For 13 crystals of space group I4/m, the band gaps were calculated with SCAN in VASP 6.6.1. The results follow. The geometries come from an earlier relaxation with r2SCAN. Mean atomic mass is determined by the formula and was not calculated.

\begin{tabular}{lrr}
\hline
crystal & mean atomic mass (u) & band gap (eV) \\
\hline
ZrTi4N5 & 35.3 & 0.00 \\
Pt4W & 192.8 & 0.00 \\
CoNi4Si10 & 38.3 & 0.00 \\
Hf5CN4 & 96.0 & 0.00 \\
Ni4W & 83.7 & 0.00 \\
Nb4N5 & 49.1 & 0.00 \\
Ba2SnPbO6 & 69.7 & 0.47 \\
Sr2CuTeO6 & 46.2 & 0.99 \\
Ga2Te5 & 111.1 & 1.19 \\
Ba2WPbO6 & 76.2 & 2.29 \\
Sr2HfTiO6 & 49.8 & 3.09 \\
Sr2TiSnO6 & 43.8 & 3.47 \\
Sr2TaGaO6 & 52.2 & 4.53 \\
\hline
\end{tabular}

Knowing the band gap of a crystal in this table says little about its mean atomic mass. For the 4 entries that contain strontium, the mean band gap comes to 3.02 eV. For the rest it is 0.44 eV.